The following table collects calculated values of the longitudinal speed of sound, lattice parameter a and Young's modulus for 10 crystals of space group Fmmm that contain tungsten. Each value was obtained with PET-OMAD-S, as implemented in UPET 0.3.1.

```
crystal  longitudinal speed of sound (km/s)  a (Å)  Young's modulus (GPa)
TaW2                                  4.471  3.182                 242.14
Nb3W2                                 4.596  3.196                 156.89
Ti2W5                                 4.618  3.149                 205.34
Mg3W2                                 4.646  3.374                 139.50
TiW6                                  4.711  3.152                 256.84
VW2                                   4.957  3.105                 256.97
TaW2Si6                               6.464  4.558                 363.88
NbW2Si6                               6.811  4.559                 354.58
W2MoSi6                               7.027  4.524                 394.75
VW2Si6                                7.083  4.500                 377.99
```

A higher Young's modulus usually goes together with a higher longitudinal speed of sound in this table. The tendency does not hold for TaW2 and Mg3W2: TaW2 has the higher Young's modulus, 242.14 GPa against 139.50 GPa, but a lower longitudinal speed of sound, 4.471 km/s against 4.646 km/s. Down the group, the Young's modulus does not change in one direction: VW2Si6 377.99 GPa, NbW2Si6 354.58 GPa, TaW2Si6 363.88 GPa.